The table gives band gaps for 8 crystals of space group I4_1/a, calculated with rSCAN in VASP. Relaxation of the structures was done first, with PBEsol. Mean atomic mass is not a calculated result. It follows from the formula.

<table>
<tr><th>crystal</th><th>mean atomic mass (u)</th><th>band gap (eV)</th></tr>
<tr><td>WPbO4</td><td>75.8</td><td>3.409</td></tr>
<tr><td>MoPbO4</td><td>61.2</td><td>2.805</td></tr>
<tr><td>HfSnO4</td><td>60.2</td><td>3.698</td></tr>
<tr><td>BiVO4</td><td>54.0</td><td>2.314</td></tr>
<tr><td>HfTiO4</td><td>48.4</td><td>3.613</td></tr>
<tr><td>CeGeO4</td><td>46.1</td><td>1.922</td></tr>
<tr><td>VInO4</td><td>38.3</td><td>1.983</td></tr>
<tr><td>ZrGeO4</td><td>38.0</td><td>4.562</td></tr>
</table>

Knowing the mean atomic mass of a crystal in this table says little about its band gap. VInO4 and ZrGeO4 have nearly the same mean atomic mass (38.3 u and 38.0 u) but clearly different band gap: 1.983 eV against 4.562 eV.